# Density of states near the Fermi level, maximum shift of a host atom and outward shift of the neighbours of sulfur vacancies

For 10 sulfur vacancies, the density of states near the Fermi level, maximum shift of a host atom and outward shift of the neighbours were computed at the r2SCAN+D3(BJ) level with the unnamed code. The results are collected in the table.

| crystal | crystal structure | defect | DOS within 0.4 eV of the Fermi level (states/eV per atom) | max. shift of a host atom (Å) | mean outward shift of neighbours (Å) |
|---|---|---|---|---|---|
| Ta3NbSeS7 | P3m1 | S vacancy (site 5 of 7), cell of 35 atoms | 0.55 | 0.6 | 0.240 |
| Ta2WMoS8 | Cm | S vacancy (site 7 of 8), cell of 23 atoms | 0.40 | 0.2 | 0.067 |
| TiTaMo2S8 | Pmm2 | S vacancy (next to 2 Mo and 1 Ti), cell of 23 atoms | 0.39 | 0.5 | 0.161 |
| TaWSeS3 | P3m1 | S vacancy (site 2 of 6), cell of 35 atoms | 0.36 | 0.1 | -0.008 |
| NbWSeS3 | Cm | S vacancy (site 6 of 6), cell of 23 atoms | 0.34 | 0.2 | -0.147 |
| Zr3PtTe4S4 | Pm | S vacancy (site 3 of 4), cell of 23 atoms | 0.29 | 0.1 | 0.045 |
| TaMo3S8 | Pmm2 | S vacancy (site 1 of 4), cell of 23 atoms | 0.29 | 0.1 | -0.017 |
| TaWMo2S8 | Imm2 | S vacancy (site 2 of 4), cell of 23 atoms | 0.28 | 0.1 | -0.017 |
| ReMo3TeS7 | P3m1 | S vacancy (site 5 of 7), cell of 35 atoms | 0.24 | 0.1 | -0.023 |
| NbW3S8 | Pmm2 | S vacancy (site 3 of 4), cell of 23 atoms | 0.20 | 0.1 | -0.087 |

Among the crystals listed, the S vacancy in Ta3NbSeS7 has the highest density of states near the Fermi level, at 0.55 states/eV per atom, and the S vacancy in NbW3S8 the lowest, at 0.20 states/eV per atom. Where the density of states near the Fermi level is higher, the maximum shift of a host atom is, as a rule, larger too. An exception is formed by the S vacancy in Ta2WMoS8 and the S vacancy in TiTaMo2S8: the density of states near the Fermi level of the S vacancy in Ta2WMoS8 (0.40 states/eV per atom) is higher than that of the S vacancy in TiTaMo2S8 (0.39 states/eV per atom), yet its maximum shift of a host atom (0.2 Å) is smaller than that of the S vacancy in TiTaMo2S8 (0.5 Å). The 3 crystals that contain selenium have a mean density of states near the Fermi level of 0.42 states/eV per atom, the others one of 0.30 states/eV per atom.